## Computed surface energy and work function of films that contain hafnium

For 10 films that contain hafnium, surface energy and work function were calculated with PBEsol in Quantum ESPRESSO. The table sums up what came out.

```
crystal        crystal structure    film  surface energy (J/m²)  work function (eV)
HfWO4(001)                  P2_1  10.3 Å                   2.28                2.74
Hf4CN2(100)                I-4m2  11.3 Å                   1.77                3.15
ZrHfCN(11-20)                R3m   4.9 Å                   3.50                3.46
HfCuGe(001)               I4/mmm  20.0 Å                   1.95                3.48
Hf3CN2(10-10)             P6_322  14.2 Å                   3.33                3.83
HfPdSi(001)                 Pnma  11.3 Å                   2.62                3.93
HfMoP(10-10)               P-62m  11.9 Å                   2.54                3.99
HfCoW(110)                  Fmmm   6.4 Å                   2.82                4.38
HfPtSi(010)                 Pnma   5.8 Å                   2.51                4.60
HfVO4(010)                  Cmmm  13.2 Å                   0.64                5.06
```

There is no obvious pattern connecting work function with surface energy in the table.